The Poisson's ratio, maximum zone-centre phonon frequency without LO shift and elastic constant C33 of 10 crystals that contain cobalt are collected here. Each value is the result of a calculation with MACE-MPA-0 in MACE 0.3.16.

| crystal | Poisson's ratio | max. phonon at Γ, no LO shift (cm⁻¹) | C33 (GPa) |
|---|---|---|---|
| Co2PdRuSi8 (P4/mmm) | 0.3865 | 361 | 198.4 |
| Al2CoRu (I4/mmm) | 0.2491 | 360 | 323.0 |
| Co2PdIrSi8 (P4/mmm) | 0.3918 | 348 | 198.1 |
| Ta2Co3Ag (R-3m) | 0.3472 | 344 | 267.4 |
| NbAlCoCu (P4mm) | 0.2995 | 298 | 286.0 |
| Ti3CoRuMo (P4mm) | 0.3447 | 293 | 299.6 |
| CoNi3PtGe (P3m1) | 0.3942 | 265 | 285.0 |
| Fe2CoPt (P4mm) | 0.3256 | 253 | 244.5 |
| Fe7CoNi5Pd (P4mm) | 0.3088 | 243 | 245.4 |
| CdCoAs (P4/nmm) | 0.4480 | 212 | 136.9 |

As a rule here, the Poisson's ratio is lower in crystals whose elastic constant C33 is higher. CoNi3PtGe and Fe2CoPt go against this. Although CoNi3PtGe has the higher elastic constant C33 of the two (285.0 GPa and 244.5 GPa), its Poisson's ratio of 0.3942 is higher than the 0.3256 of Fe2CoPt. The elastic constant C33 alone does not settle the Poisson's ratio. NbAlCoCu and CoNi3PtGe are close in elastic constant C33 (286.0 GPa, 285.0 GPa) yet differ clearly in Poisson's ratio (0.2995, 0.3942). Among these crystals, CdCoAs has the highest Poisson's ratio (0.4480) and Al2CoRu the lowest Poisson's ratio (0.2491).

These are calculated crystals, and the calculations do not show that all of them can be made. Some have never existed outside of paper.